## A table of band gaps for crystals of space group P6_3/mmc

The following table gives 8 crystals of space group P6_3/mmc together with their band gaps, as obtained from PBEsol0 calculations run in PySCF. Keep in mind that a different method, PBE+D3(BJ), was used to relax the crystal structures before these calculations were done. The mean atomic mass, by contrast, is not a result of the calculations. It can be found from the formula.

```
crystal  mean atomic mass (u)  band gap (eV)
GeC                        42           2.07
WSe2                      114           1.97
SiC                        20           2.16
WS2                        83           2.05
InTe                      121           1.31
InS                        73           2.12
InSe                       97           1.60
MoSe2                      85           1.88
```

The band gap is largest for SiC (2.16 eV) and smallest for InTe (1.31 eV). If you sort the table by band gap, you will find that a larger band gap generally means a lower mean atomic mass. Look at WSe2 and InSe to see that the rule is not strict: WSe2 has a larger band gap (1.97 eV against 1.60 eV), but a higher mean atomic mass (114 u against 97 u). The series InS 2.12 eV, InSe 1.60 eV, InTe 1.31 eV shows a group trend: as the element that changes moves down its group, the band gap drops step by step.